Values of density and mean nearest-neighbour distance in crystals of space group R3m

Here are 8 crystals of space group R3m with their density and mean nearest-neighbour distance. The values were calculated with PET-MAD-S 1.6, using UPET. The mean atomic mass is not a result of the calculations. It follows directly from the formula.

```
crystal    density (g/cm³)  mean nearest-neighbour distance (Å)  mean atomic mass (u)
Mg2AsF                 3.2                                 2.23                 35.63
SrMgSO                 3.8                                 2.50                 40.00
BeSiAs2                4.1                                 2.28                 46.74
Al2CuAg                6.2                                 2.65                 56.34
Y2ClF                  4.1                                 2.57                 58.07
Zn4CdSeS4              4.5                                 2.36                 58.11
Zn4HgTe5               6.1                                 2.66                110.01
CdPbTeS                7.3                                 2.92                119.82
```

On the whole, the mean nearest-neighbour distance goes up with the density: where the density is higher, the mean nearest-neighbour distance is mostly larger too. An example that does not fit is BeSiAs2, whose density of 4.1 g/cm³ is higher than the 3.8 g/cm³ of SrMgSO, while its mean nearest-neighbour distance, at 2.28 Å, is smaller than the 2.50 Å of SrMgSO. The mean nearest-neighbour distance is largest for CdPbTeS (2.92 Å) and smallest for Mg2AsF (2.23 Å).

Keep in mind that calculations like these don't tell us whether all of these crystals can actually be made. Some of them exist only on paper.